This table holds calculated values of defect formation energy and outward shift of the neighbours for 15 point defects in crystals that contain tin. The calculations used PBE and were run in the unnamed code.

| crystal | crystal structure | defect | defect formation energy (eV) | mean outward shift of neighbours (Å) |
|---|---|---|---|---|
| ZrSnC2 | P3m1 | Sn vacancy (site 3 of 4), cell of 47 atoms | 4.867 | 1.531 |
| ZnSnP2 | P-4m2 | P-on-Zn antisite, cell of 32 atoms | 3.031 | 0.029 |
| Si8Ge3Sn | Cm | Si vacancy (site 5 of 8), cell of 23 atoms | 1.719 | -0.582 |
| SiGe6Sn5 | P31m | Ge vacancy (site 1 of 3), cell of 35 atoms | 1.557 | -0.234 |
| Ge5Sn3 | Amm2 | Ge vacancy (site 3 of 4), cell of 31 atoms | 1.535 | -0.378 |
| SiSn3C4 | P-43m | C vacancy, cell of 31 atoms | 1.487 | -0.039 |
| SiGe2Sn3N8 | Pm | Sn-on-Ge antisite (site 2 of 2), cell of 28 atoms | 1.185 | 0.139 |
| Cu5AuSn2 | Amm2 | Sn-on-Cu antisite (site 3 of 3), cell of 32 atoms | 1.077 | 0.100 |
| Ge5SnN8 | Pm | N vacancy (site 5 of 8), cell of 27 atoms | 0.859 | -0.117 |
| CuAuSn2 | P-6m2 | Au vacancy, cell of 31 atoms | 0.799 | -0.117 |
| CuAuSnBi | P3m1 | Au vacancy, cell of 35 atoms | 0.736 | -0.069 |
| Cu2ZnSnS4 | I-42m | Zn-on-Sn antisite, cell of 32 atoms | -0.063 | -0.108 |
| GeSn3 | P-4m2 | Sn-on-Ge antisite, −1.6% biaxial strain in the (001) plane, cell of 32 atoms | -0.098 | 0.136 |
| AlCu3Ag3Sn | Pm | Al-on-Cu antisite (site 3 of 3), cell of 32 atoms | -0.114 | 0.025 |
| Si3Ge3Sn2 | Pm | Ge-on-Sn antisite (site 1 of 2), cell of 32 atoms | -0.288 | -0.139 |

Sorting the crystals by defect formation energy gives no recognizable pattern in the outward shift of the neighbours. The Sn vacancy in ZrSnC2 reaches the largest outward shift of the neighbours in the table (1.531 Å), while the Si vacancy in Si8Ge3Sn has the smallest (-0.582 Å).

The defects are neutral, and their energies are for atoms exchanged with the pure elements.